The table below lists formation energy, mean nearest-neighbour distance, minimum optical phonon frequency and band gap for 11 crystals that contain scandium, all calculated with PBE in the unnamed plane-wave code.

```
crystal	formation energy (eV/atom)	mean nearest-neighbour distance (Å)	min. optical phonon at Γ (cm⁻¹)	band gap (eV)
YScO3 (R-3c)	-3.44	2.1144	-171.00	3.81
Ca2Sc2O5 (Ima2)	-3.21	2.0719	-102.26	3.65
LaScAl2O6 (R32)	-3.16	1.9773	-201.94	3.76
ScBiO3 (R-3c)	-2.26	2.1524	-141.92	2.01
Y2Sc3AlN6 (C2/m)	-1.58	2.2204	-101.39	0.24
YSc4InN6 (C2)	-1.45	2.2623	129.71	0.76
YSc2In2N5 (R3m)	-0.92	2.3119	74.38	1.26
Y3ScRh4 (Im-3m)	-0.85	2.9319	73.18	0.00
Sc2AlGa3N6 (Cm)	-0.75	2.0077	-88.18	1.93
Sc2Co3Ru3C2 (P-4m2)	-0.30	2.1204	115.38	0.00
ScBN2 (R-3m)	-0.19	1.9923	-764.52	0.00
```

Of all the crystals listed, Y3ScRh4 has the largest mean nearest-neighbour distance (2.9319 Å) and LaScAl2O6 the smallest (1.9773 Å). In most cases a higher minimum optical phonon frequency goes along with a larger mean nearest-neighbour distance. The trend breaks for Sc2AlGa3N6 and ScBiO3. With −88.18 cm⁻¹ against −141.92 cm⁻¹, the minimum optical phonon frequency of Sc2AlGa3N6 is higher, while its mean nearest-neighbour distance of 2.0077 Å is smaller than the 2.1524 Å of ScBiO3. YSc4InN6 and Y3ScRh4 do not follow the trend either. The minimum optical phonon frequency of YSc4InN6 is higher (129.71 cm⁻¹ versus 73.18 cm⁻¹), while its mean nearest-neighbour distance is smaller (2.2623 Å versus 2.9319 Å for Y3ScRh4). Look at YSc2In2N5 and Y3ScRh4: with minimum optical phonon frequency at 74.38 cm⁻¹ and 73.18 cm⁻¹ they are close, yet the mean nearest-neighbour distance is 2.3119 Å for one and 2.9319 Å for the other. If a frequency in the table is negative, it is really an imaginary frequency, and the structure it belongs to is not stable in this form. These results say nothing about whether each crystal can be made. A few of them exist only on paper.